# Calculated effective electron mass and band gap for crystals that contain antimony

Listed below are 6 crystals that contain antimony. Their effective electron mass and band gap were calculated in GPAW with PW91. Before these calculations, all structures were relaxed with PBEsol. The mean atomic mass is not a calculated result. It follows from the formula.

```
crystal,structure,electron mass (mₑ),band gap (eV),mean atomic mass (u)
Al4Ga2Sb3P3,Pm,0.16,0.4,59
Al2SbAs,C222,0.20,1.2,63
Li2BiSbO6,R3,0.46,1.8,44
Li2TaSbO6,R3,0.68,3.0,41
Ca4SbAsSe,P3m1,0.82,1.2,62
TaSbO5,I4mm,0.94,1.9,55
```

- Band gap ranges from 0.4 eV for Al4Ga2Sb3P3 to 3.0 eV for Li2TaSbO6.
- On the whole, the larger the band gap, the lower the mean atomic mass.
- Against the trend, Al2SbAs has a larger band gap than Al4Ga2Sb3P3, 1.2 eV against 0.4 eV, while its mean atomic mass of 63 u is higher than the 59 u of Al4Ga2Sb3P3.
- Averaged over the 3 crystals that contain oxygen, band gap is 2.2 eV. The remaining crystals average 0.9 eV.